I ran PBEsol calculations in VASP for 10 crystals that contain carbon and collected their maximum zone-centre phonon frequency without LO shift, density and minimum optical phonon frequency in the table below.

```json
[
  {"crystal": "MgCN2 (I-42d)", "max. phonon at Γ, no LO shift (cm⁻¹)": 2128.2, "density (g/cm³)": 1.933, "min. optical phonon at Γ (cm⁻¹)": 78.3},
  {"crystal": "K2CO3 (P6_3/mcm)", "max. phonon at Γ, no LO shift (cm⁻¹)": 1390.6, "density (g/cm³)": 2.580, "min. optical phonon at Γ (cm⁻¹)": 60.0},
  {"crystal": "Na2MgC2O6 (R-3)", "max. phonon at Γ, no LO shift (cm⁻¹)": 1437.7, "density (g/cm³)": 2.749, "min. optical phonon at Γ (cm⁻¹)": 98.7},
  {"crystal": "Li2YB2C (I4/mmm)", "max. phonon at Γ, no LO shift (cm⁻¹)": 1403.8, "density (g/cm³)": 3.013, "min. optical phonon at Γ (cm⁻¹)": 152.4},
  {"crystal": "ZrSi7C8 (P3m1)", "max. phonon at Γ, no LO shift (cm⁻¹)": 907.9, "density (g/cm³)": 3.625, "min. optical phonon at Γ (cm⁻¹)": -40.3},
  {"crystal": "VSiC2 (R3m)", "max. phonon at Γ, no LO shift (cm⁻¹)": 770.1, "density (g/cm³)": 3.952, "min. optical phonon at Γ (cm⁻¹)": 167.2},
  {"crystal": "Si5Sn2C (P-42m)", "max. phonon at Γ, no LO shift (cm⁻¹)": 559.3, "density (g/cm³)": 4.043, "min. optical phonon at Γ (cm⁻¹)": 44.6},
  {"crystal": "Sb4C3 (R-3m)", "max. phonon at Γ, no LO shift (cm⁻¹)": 560.5, "density (g/cm³)": 6.775, "min. optical phonon at Γ (cm⁻¹)": -334.5},
  {"crystal": "SnC (wurtzite)", "max. phonon at Γ, no LO shift (cm⁻¹)": 636.0, "density (g/cm³)": 6.823, "min. optical phonon at Γ (cm⁻¹)": 97.3},
  {"crystal": "HfNbCN (P-6m2)", "max. phonon at Γ, no LO shift (cm⁻¹)": 654.6, "density (g/cm³)": 9.341, "min. optical phonon at Γ (cm⁻¹)": 185.3}
]
```

Sorting by maximum zone-centre phonon frequency without LO shift roughly reverses the order by density, since higher maximum zone-centre phonon frequencies without LO shift tend to come with lower densities. HfNbCN and Si5Sn2C go against this. HfNbCN has the higher maximum zone-centre phonon frequency without LO shift of the two, 654.6 cm⁻¹ compared with 559.3 cm⁻¹, but its density, 9.341 g/cm³, is higher than the 4.043 g/cm³ of Si5Sn2C. Of all entries, HfNbCN comes out with the highest density (9.341 g/cm³). The lowest density is that of MgCN2, at 1.933 g/cm³. In the table of phonon frequencies, a negative value stands for an imaginary frequency, and that tells me the structure is not stable in this form.